11 oxygen vacancies listed. Their gap between filled and empty levels, outward shift of the neighbours, maximum shift of a host atom and defect formation energy were calculated with PBEsol, run in VASP.

| crystal | crystal structure | defect | gap between filled and empty levels (eV) | mean outward shift of neighbours (Å) | max. shift of a host atom (Å) | defect formation energy (eV) |
|---|---|---|---|---|---|---|
| Ti2SnPb3O9 | Pm | O vacancy (site 5 of 9), cell of 29 atoms | 0.681 | 0.125 | 0.220 | 4.946 |
| Li2TaNbO6 | R3 | O vacancy (site 1 of 2), cell of 39 atoms | 0.397 | 0.053 | 0.130 | 6.329 |
| HfO2 | I4_1/amd | O vacancy, cell of 29 atoms | 1.266 | -0.010 | 0.041 | 1.357 |
| Ba2ZrSnO6 | I4/m | O vacancy (site 2 of 2), cell of 29 atoms | 2.466 | -0.040 | 0.267 | 4.564 |
| ZrSn3O8 | Immm | O vacancy (site 1 of 3), cell of 23 atoms | 0.462 | -0.057 | 0.172 | 4.436 |
| In2O3 | R-3c | O vacancy, cell of 29 atoms | 0.091 | -0.072 | 0.234 | 3.839 |
| Sr2HfSnO6 | I4/m | O vacancy (6-fold site), cell of 29 atoms | 2.378 | -0.103 | 0.273 | 5.175 |
| LuYTa2O8 | C2 | O vacancy (site 4 of 4), cell of 23 atoms | 1.185 | -0.145 | 0.243 | 6.471 |
| Ta2Zn3O8 | C2/c | O vacancy (site 4 of 4), cell of 25 atoms | 1.839 | -0.149 | 0.559 | 5.104 |
| ScAsO4 | I4_1/amd | O vacancy, cell of 35 atoms | 2.877 | -0.256 | 0.345 | 2.285 |
| GeO2 | P3_121 | O vacancy, cell of 26 atoms | 3.155 | -0.278 | 0.364 | 0.679 |

Most crystals here follow one pattern. The larger the outward shift of the neighbours, the smaller the maximum shift of a host atom. A few break it. Compare the O vacancy in Ti2SnPb3O9 and the O vacancy in HfO2. The O vacancy in Ti2SnPb3O9 has the larger outward shift of the neighbours, 0.125 Å against -0.010 Å. But its maximum shift of a host atom is larger, 0.220 Å against 0.041 Å. The maximum shift of a host atom of the O vacancy in Ta2Zn3O8 is the largest here, 0.559 Å. That of the O vacancy in HfO2 is the smallest, 0.041 Å. All defects here are neutral. Energies refer to exchange of atoms with the pure elements.